The following table holds band gaps of 10 crystals of two elements, as computed with PBE0 in PySCF. We take structures that were relaxed beforehand with rev-vdW-DF2, not with the method of these calculations. We take the mean atomic mass from the formula, not from the calculations.

\begin{tabular}{lrrr}
\hline
crystal & structure & mean atomic mass (u) & band gap (eV) \\
\hline
WS2 & P6\_3/mmc & 82.7 & 2.3 \\
GeTe & rock salt & 100.1 & 1.1 \\
WSe2 & P6\_3/mmc & 113.9 & 2.2 \\
GaP & Fmm2 & 50.3 & 1.6 \\
GeS & wurtzite & 52.3 & 2.2 \\
GeS & Pnma & 52.3 & 2.4 \\
BSb & Fmm2 & 66.3 & 0.0 \\
TeSe2 & C2/m & 95.2 & 1.6 \\
MoTe2 & P6\_3/mmc & 117.0 & 1.8 \\
CrSe2 & P6\_3/mmc & 70.0 & 1.8 \\
\hline
\end{tabular}

For the band gap, GeS (Pnma) leads the table with 2.4 eV, and BSb comes last with 0.0 eV. The band gap does not follow the mean atomic mass in any clear way here. We split the table: 3 crystals contain sulfur and average 2.3 eV for the band gap, the remaining ones 1.4 eV.